# A table of density, transverse speed of sound and mean nearest-neighbour distance for crystals of space group Pm

The values in the table below are the density, transverse speed of sound and mean nearest-neighbour distance of 8 crystals of space group Pm, calculated with PET-OMAD-S using UPET 0.3.1.

| crystal | density (g/cm³) | transverse speed of sound (km/s) | mean nearest-neighbour distance (Å) |
|---|---|---|---|
| HfSi7C8 | 4.441 | 5.17 | 1.8979 |
| Ti3VSi4 | 4.531 | 4.69 | 2.4488 |
| Li6MoSiO8 | 2.901 | 3.54 | 1.7762 |
| AlGaIn2N4 | 6.026 | 3.51 | 1.9672 |
| PdPt2IrSi4 | 11.427 | 2.62 | 2.4066 |
| Ta5Pt3Si8 | 11.916 | 2.19 | 2.4733 |
| TaNbAs2 | 8.973 | 2.17 | 2.5086 |
| Mg6Te3Se2S | 3.457 | 1.95 | 2.5861 |

Of all the crystals in the table, HfSi7C8 has the highest transverse speed of sound, at 5.17 km/s, while Mg6Te3Se2S has the lowest, at 1.95 km/s. The mean nearest-neighbour distance tends to move opposite to the transverse speed of sound, in the sense that crystals whose transverse speed of sound is higher mostly have a smaller mean nearest-neighbour distance. Ti3VSi4 and AlGaIn2N4 go against the trend. With a transverse speed of sound of 4.69 km/s, Ti3VSi4 lies above AlGaIn2N4 at 3.51 km/s, while its mean nearest-neighbour distance is larger, at 2.4488 Å against 1.9672 Å.